The volume per atom, minimum optical phonon frequency and maximum zone-centre phonon frequency without LO shift of crystals of space group I4/mmm, calculated

For 9 crystals of space group I4/mmm, the table shows volume per atom, minimum optical phonon frequency and maximum zone-centre phonon frequency without LO shift. These are results of PBE calculations run in CP2K. Mean atomic mass is not a calculated result. It follows from the formula.

```
crystal    volume per atom (Å³)  min. optical phonon at Γ (cm⁻¹)  max. phonon at Γ, no LO shift (cm⁻¹)  mean atomic mass (u)
Zr2Pb3O7                  15.49                             -107                                667.60                  76.3
Zr2Pb3S7                  25.56                             -100                                370.80                  85.7
Zr2Pb3Se7                 29.14                              -82                                235.17                 113.1
MoC2                       9.44                              -76                               1306.52                  40.0
Bi4As                     30.25                              -34                                 84.08                 182.2
NbGa3                     16.28                              116                                239.82                  75.5
Sc2InN3                   12.10                              129                                562.52                  41.1
CeCo2Si2                  15.31                              155                                377.25                  62.8
Re2Si                     13.65                              158                                329.38                 133.5
```

A higher maximum zone-centre phonon frequency without LO shift tends to go with a smaller volume per atom, though not in every case. One exception: Zr2Pb3O7 has a higher maximum zone-centre phonon frequency without LO shift than Re2Si, 667.60 cm⁻¹ against 329.38 cm⁻¹, but a larger volume per atom, 15.49 Å³ against 13.65 Å³. Any negative value among the phonon frequencies marks an imaginary mode, and so an unstable structure in this form.